Computed band gaps for a set of crystals that contain magnesium

We calculated the band gaps of 9 crystals that contain magnesium with HSE06@PBE, using GPAW, and collect the results in the table below. Structural relaxation had been carried out separately with LDA before the properties were computed. The mean atomic mass is determined by the composition and is therefore not an outcome of the calculations.

| crystal | mean atomic mass (u) | band gap (eV) |
|---|---|---|
| MgO2 (Pa-3) | 18.8 | 6.59 |
| MgZnSe2 (R3m) | 61.9 | 2.77 |
| Mg2ZnO3 (P2_1/m) | 27.0 | 5.26 |
| MgTe (P6_3/mmc) | 76.0 | 1.31 |
| MgZn2Te3 (Imm2) | 89.6 | 2.61 |
| MgZnO2 (R-3m) | 30.4 | 4.81 |
| MgZn2S3 (Imm2) | 41.9 | 3.84 |
| CaMgPt3O8 (R3m) | 59.8 | 3.25 |
| MgZnCd4SeS5 (Pm) | 64.9 | 2.43 |

In general, the mean atomic mass decreases as the band gap increases, so that a larger band gap mostly goes with a lower mean atomic mass. For MgZn2Te3 and MgTe the trend is reversed: MgZn2Te3 has the larger band gap of the two (2.61 eV against 1.31 eV), while its mean atomic mass is higher (89.6 u against 76.0 u). Averaged over the 4 crystals that contain oxygen, the band gap is 4.98 eV, against 2.59 eV for the others.